The table below has 8 crystals that contain oxygen in it. The columns are effective electron mass and band gap. None of it is measured. It all comes from PBEsol runs in GPAW. The geometries here were relaxed with PBE first. These calculations used them as they were.

```json
[
  {"crystal": "CsLiNb2O6 (R3m)", "electron mass (mₑ)": 1.4, "band gap (eV)": 2.9},
  {"crystal": "SiGeO4 (I-4)", "electron mass (mₑ)": 0.6, "band gap (eV)": 4.6},
  {"crystal": "Si2N2O (Cmc2_1)", "electron mass (mₑ)": 0.5, "band gap (eV)": 4.8},
  {"crystal": "ScGaO3 (R32)", "electron mass (mₑ)": 0.4, "band gap (eV)": 3.6},
  {"crystal": "RbLuO2 (R-3m)", "electron mass (mₑ)": 0.4, "band gap (eV)": 3.2},
  {"crystal": "Al3InO6 (Cm)", "electron mass (mₑ)": 0.3, "band gap (eV)": 2.4},
  {"crystal": "ZnGa2O4 (spinel)", "electron mass (mₑ)": 0.2, "band gap (eV)": 2.2},
  {"crystal": "GaInO3 (R32)", "electron mass (mₑ)": 0.2, "band gap (eV)": 1.3}
]
```

Which crystal has the largest band gap? That's Si2N2O, at 4.8 eV. The smallest belongs to GaInO3, at 1.3 eV. Now compare the band gap with the effective electron mass. A larger band gap mostly comes with a larger effective electron mass. Here's an exception. The band gap of Si2N2O, 4.8 eV, is larger than the 2.9 eV of CsLiNb2O6. Even so, the effective electron mass of Si2N2O is smaller: 0.5 mₑ, where CsLiNb2O6 has 1.4 mₑ. Split the table. The 3 crystals that contain gallium have a mean band gap of 2.4 eV. The others have 3.6 eV.